## Calculated basal-plane lattice thermal conductivity at 300 K and longitudinal speed of sound of crystals that contain magnesium

Calculations with PBEsol in VASP 6.6.1 were carried out for 7 crystals that contain magnesium, and the resulting basal-plane lattice thermal conductivity at 300 K and longitudinal speed of sound are collected below.

```
crystal	structure	basal-plane lattice thermal conductivity at 300 K (W/(m K))	longitudinal speed of sound (km/s)
Ca2MgS3	P-3m1	10.11	6.769
MgS	P6_3mc	24.24	6.300
MgCd2S3	P3m1	11.17	4.594
Mg3Te2S	I-4m2	6.94	4.156
MgCdSe2	P-4m2	6.75	3.939
CaMg2Bi2	P-3m1	3.75	3.508
MgCd2Te3	I-4m2	4.87	3.334
```

The longitudinal speed of sound is highest for Ca2MgS3, with 6.769 km/s, and lowest for MgCd2Te3, with 3.334 km/s. A general tendency is seen: as the basal-plane lattice thermal conductivity at 300 K becomes higher, the longitudinal speed of sound mostly becomes higher too. The tendency does not hold for MgS compared with Ca2MgS3. With basal-plane lattice thermal conductivity at 300 K values of 24.24 W/(m K) and 10.11 W/(m K), their longitudinal speeds of sound are 6.300 km/s and 6.769 km/s, so the longitudinal speed of sound of MgS is lower. Among the 4 crystals that contain sulfur, the longitudinal speed of sound averages 5.455 km/s, against 3.594 km/s among the others.